This table holds calculated minimum direct gap and effective electron mass for 14 crystals that contain hydrogen. The method is SCAN, and the program is VASP 6.6.1. The crystal structures were relaxed beforehand with r2SCAN, a different method from the one used here. Unlike the other columns, the mean atomic mass is taken from the formula alone.

```
crystal    structure  minimum direct gap (eV)  mean atomic mass (u)  electron mass (mₑ)
HgGeH2O4      Pmc2_1                    0.718                    42               0.244
HgSiH2O4      Pmc2_1                    1.056                    37               0.323
NaAuH2S2          Pm                    1.342                    48               0.257
SnP2H5CI3       Amm2                    1.521                    48               0.319
NaCuH2S2          Pm                    1.910                    25               0.353
NaAgH2S2          Pm                    2.022                    33               0.300
ScGe3H3O6        R3m                    2.563                    28               0.868
NaTeHO4       P2_1/c                    2.903                    31               0.550
NaLiH2S2          Pm                    3.807                    16               0.509
ScH3C3O6         R3m                    4.063                    14               1.186
NaHSeO4       P2_1/c                    4.245                    24               0.626
Mg2SiH2O5       Imm2                    5.252                    16               0.470
KBe2BH2O3        R32                    5.561                    13               0.733
NaHSO4        P2_1/c                    6.436                    17               0.544
```

Crystals with a larger effective electron mass mostly have a lower mean atomic mass. ScGe3H3O6 and NaLiH2S2 go against this. ScGe3H3O6 has the larger effective electron mass, 0.868 mₑ to 0.509 mₑ, while its mean atomic mass of 28 u is higher than the 16 u of NaLiH2S2.